**Calculated density of states near the Fermi level and work function of films with (100) faces that contain tungsten**

For this exercise we computed the density of states near the Fermi level and work function of 9 films with (100) faces that contain tungsten with r2SCAN, using VASP 6.6.1, and collected the results in the following table. All calculations start from structures that were relaxed with PBEsol in a previous step.

```
crystal	crystal structure	film	DOS within 0.2 eV of the Fermi level (states/eV per atom)	work function (eV)
IrWO4(100)	Cmmm	9.8 Å	0.59	5.63
WP2(100)	Cmc2_1	9.5 Å	0.56	4.87
W2SO3(100)	–	10 Å, S at the surface	0.37	4.76
NbWSi4(100)	Cmmm	4.6 Å	0.55	4.30
Ta2Nb3WC6(100)	C2/m	4.7 Å	0.56	4.06
TaW(100)	C2/m	6.4 Å	1.05	4.00
TaWMo(100)	Fmm2	4.8 Å	1.28	3.99
Ta2WMo2(100)	C2/m	6.5 Å	1.11	3.99
Ta7Al2W5(100)	–	11 Å, Al at the surface	0.64	3.49
```

As a rule, though not without exceptions, the crystals whose density of states near the Fermi level is higher are those whose work function is smaller. You can see an exception in IrWO4(100) and NbWSi4(100): IrWO4(100) has the higher density of states near the Fermi level of the two, 0.59 states/eV per atom compared with 0.55 states/eV per atom, and still its work function (5.63 eV) is larger than that of NbWSi4(100) (4.30 eV). The work function is largest for IrWO4(100), at 5.63 eV, and smallest for Ta7Al2W5(100), at 3.49 eV. If we split the table into the 5 crystals that contain tantalum and the remaining ones, the mean work function is 3.91 eV for the first group and 4.89 eV for the second.